### A comparison of density of states near the Fermi level and mean nearest-neighbour distance across crystals of space group I4mm

The density of states near the Fermi level and mean nearest-neighbour distance of 12 crystals of space group I4mm are given in the table below. None of these values is measured: each was calculated with PBEsol in VASP.

| crystal | DOS within 0.2 eV of the Fermi level (states/eV per atom) | mean nearest-neighbour distance (Å) |
|---|---|---|
| NdBC | 2.3 | 1.761 |
| BaCuPbO4 | 0.4 | 2.110 |
| CeCdCuO4 | 0.2 | 2.113 |
| HfNbPb2O6 | 0.4 | 2.142 |
| TiPbTeO2 | 0.3 | 2.308 |
| CaCr2AsP | 0.9 | 2.455 |
| InNiSi | 0.5 | 2.526 |
| NbW2Si3Ge3 | 0.3 | 2.651 |
| Cu2AgAuSn2 | 0.3 | 2.670 |
| InPdSi | 0.4 | 2.679 |
| BaIn2AgPd | 0.6 | 2.883 |
| Cs2PbI5Br | 0.4 | 3.160 |

For these crystals, the density of states near the Fermi level and the mean nearest-neighbour distance seem to vary independently of each other. The mean nearest-neighbour distance is largest for Cs2PbI5Br, at 3.160 Å, and smallest for NdBC, at 1.761 Å.